Crystals of two elements compared by band gap and volume per atom

For 8 crystals of two elements, the table gives band gap and volume per atom. Everything in it was computed with PBE+U in VASP 6.6.1.

| crystal | structure | band gap (eV) | volume per atom (Å³) |
|---|---|---|---|
| TiO2 | P4_2/nmc | 2.68 | 10.237 |
| ZrO2 | P4_2/nmc | 4.02 | 11.550 |
| CuO | P4_2/mmc | 0.00 | 10.924 |
| HfO2 | P4_2/nmc | 4.68 | 11.223 |
| CoO | rock salt | 0.00 | 9.574 |
| CuS | P4_2/mmc | 0.00 | 18.335 |
| NiO | P4_2/mmc | 1.22 | 9.824 |
| CuSe | P4_2/mmc | 0.00 | 21.775 |

In this set, knowing the band gap doesn't tell you much about the volume per atom. Split the table by whether the crystals contain copper: the 3 that do average 0.00 eV in band gap, the others 2.52 eV.